Table of mean nearest-neighbour distances for crystals that contain germanium

We calculated the mean nearest-neighbour distances of 7 crystals that contain germanium with LDA, using GPAW, and collected the results in this table. No calculation is needed for the mean atomic mass, since the formula fixes it.

```
crystal,structure,mean atomic mass (u),mean nearest-neighbour distance (Å)
TiGeO4,P2_1,30.7,1.763
Si7Ge,P-4m2,33.7,2.348
Ge3N4,P31c,39.1,1.831
GeC,R-3m,42.3,1.766
KGe3P3,Pmc2_1,50.0,2.453
NiPdGe2,Pmn2_1,77.6,2.381
ZrGe,rock salt,81.9,2.683
```

ZrGe comes out on top for mean nearest-neighbour distance with 2.683 Å, while TiGeO4 sits at the bottom with 1.763 Å. The mean atomic mass and the mean nearest-neighbour distance mostly move together, so a higher mean atomic mass usually means a larger mean nearest-neighbour distance. Compare GeC with Si7Ge. Although the mean atomic mass of GeC is higher (42.3 u against 33.7 u), its mean nearest-neighbour distance is smaller, at 1.766 Å against 2.348 Å.